Calculated electron affinity and minimum direct gap of films that contain lead

Here we give the electron affinity and minimum direct gap of 10 films that contain lead. The values come from PBEsol calculations in Quantum ESPRESSO.

```
crystal,crystal structure,film,electron affinity (eV),minimum direct gap (eV)
CsPbBr3(100),I4/mcm,8.1 Å,3.51,2.555
CdPbTeSe(11-20),R3m,4.3 Å,3.60,1.900
CaPbTeSe(11-20),–,"9 Å, Se at the surface",3.14,1.641
Pb5TeSe4(11-20),R-3m,4.4 Å,3.38,1.488
Pb2SeS(100),Pmn2_1,6.4 Å,3.97,1.011
Pb6SeS5(10-10),P-3m1,3.6 Å,3.71,0.968
SiGePbC(11-20),R3m,3.8 Å,4.03,0.826
SnPb4Se5(100),I4/mmm,8.6 Å,3.75,0.797
BaPbH6(11-20),R-3m,7.2 Å,4.23,0.608
SiPbC2(11-20),R3m,10.2 Å,3.61,0.479
```

In most cases, a crystal with a larger minimum direct gap has a smaller electron affinity. This is a tendency, not a law. Among the departures from this tendency is Pb2SeS(100). Its minimum direct gap of 1.011 eV exceeds the 0.479 eV of SiPbC2(11-20), whereas its electron affinity (3.97 eV) is larger than the 3.61 eV found for SiPbC2(11-20). Group the crystals that contain tellurium. There are 3 of them, with a mean electron affinity of 3.37 eV. The others average 3.83 eV.